**Calculated density and volume per atom for elemental crystals**

What follows is a table of density and volume per atom for 15 elemental crystals, computed with PBEsol+D3(BJ) in GPAW 26.7.0.

| crystal | density (g/cm³) | volume per atom (Å³) |
|---|---|---|
| Pb (hcp) | 12.2 | 28.1 |
| In (fcc) | 7.9 | 24.1 |
| Cl (Cmce) | 2.5 | 23.6 |
| Zr (hcp) | 7.1 | 21.5 |
| Hf (P6/mmm) | 14.3 | 20.7 |
| Al (P6_3/mmc) | 2.9 | 15.6 |
| Ti (bcc) | 5.1 | 15.6 |
| Pd (hcp) | 12.5 | 14.2 |
| Pd (fcc) | 12.5 | 14.1 |
| Ir (hcp) | 23.1 | 13.8 |
| Fe (bcc) | 8.7 | 10.7 |
| Co (hcp) | 9.7 | 10.1 |
| Be (hcp) | 2.0 | 7.5 |
| C (diamond) | 3.6 | 5.6 |
| C (P6_3/mmc) | 3.7 | 5.5 |

- Of all entries, Pb shows the largest volume per atom, 28.1 Å³, and C (P6_3/mmc) the smallest, 5.5 Å³.
- Density and volume per atom show no clear relation here.
- Recall that density is just mean atomic mass over volume per atom. In u and Å³, the factor 1.6605 turns this into g/cm³.